The minimum direct gap, ionisation energy and electron affinity of 6 films with (100) faces that contain oxygen are listed in the table below. All values were calculated at the HSE06 level with VASP. All calculations were performed on geometries previously relaxed with PBE.

| crystal | crystal structure | film | minimum direct gap (eV) | ionisation energy (eV) | electron affinity (eV) |
|---|---|---|---|---|---|
| SnO2(100) | rutile | 4.8 Å | 3.319 | 9.2 | 6.04 |
| VAlO4(100) | I-4m2 | 7.4 Å | 2.916 | 9.1 | 6.40 |
| HfTiO4(100) | P2_1 | 14.8 Å | 3.817 | 8.3 | 4.48 |
| ZrTiO4(100) | P2_1 | 9.9 Å | 4.054 | 8.3 | 4.20 |
| SiO2(100) | Pna2_1 | 10.3 Å | 3.813 | 8.1 | 4.26 |
| Na2BiSbO4(100) | C2 | 14.7 Å | 2.377 | 6.2 | 3.87 |

The smallest electron affinity is obtained for Na2BiSbO4(100), with 3.87 eV, and the largest for VAlO4(100), with 6.40 eV. A larger electron affinity is generally accompanied by a higher ionisation energy, although the trend is not strict. This tendency does not hold for VAlO4(100) and SnO2(100). Although VAlO4(100) has the larger electron affinity of the two (6.40 eV against 6.04 eV), its ionisation energy, 9.1 eV, is lower than that of SnO2(100), 9.2 eV.